Density and volume per atom in crystals that contain barium

Calculations with LAK in VASP gave the density and volume per atom of 10 crystals that contain barium. The table shows the results. The mean atomic mass is not a calculated result. It follows from the formula.

\begin{tabular}{lrrrr}
\hline
crystal & structure & density (g/cm³) & volume per atom (Å³) & mean atomic mass (u) \\
\hline
Ba2TaRuO6 & P4/mmm & 7.786 & 13.9 & 65 \\
BaZnSbF & P4/nmm & 5.651 & 25.2 & 86 \\
Ba2HfTiO6 & P4/mmm & 7.092 & 14.0 & 60 \\
BaSrZrNbO6 & F-43m & 5.767 & 14.5 & 51 \\
BaCaHf2O6 & P4/mmm & 7.359 & 14.2 & 63 \\
Ba2LaNbO6 & Fm-3m & 5.875 & 17.0 & 60 \\
BaPbO3 & Imma & 7.965 & 16.4 & 79 \\
BaRu2P2 & I4/mmm & 6.455 & 20.7 & 80 \\
BaBr2 & fluorite & 4.197 & 39.2 & 99 \\
BaSrHf2O6 & P4/mmm & 7.808 & 14.4 & 68 \\
\hline
\end{tabular}

There is an inverse trend between the density and the volume per atom. Crystals with a higher density mostly show a smaller volume per atom. BaPbO3 and Ba2HfTiO6 break the pattern. The density is 7.965 g/cm³ for BaPbO3 and 7.092 g/cm³ for Ba2HfTiO6. The volume per atom is 16.4 Å³ for BaPbO3 and 14.0 Å³ for Ba2HfTiO6, so that of BaPbO3 is larger.

BaPbO3 is denser than Ba2HfTiO6, although its volume per atom is larger. The reason is that its atoms are heavier on average: 79 u against 60 u. BaRu2P2 and BaSrZrNbO6 are another exception. BaRu2P2 has the higher density, with 6.455 g/cm³ against 5.767 g/cm³. Yet its volume per atom is larger than that of BaSrZrNbO6, with 20.7 Å³ against 14.5 Å³. The atoms of BaRu2P2 take up more room than those of BaSrZrNbO6. They are also heavier on average, 80 u against 51 u. This is why BaRu2P2 is still the denser crystal. BaPbO3 has the highest density in the table, 7.965 g/cm³. BaBr2 has the lowest, 4.197 g/cm³.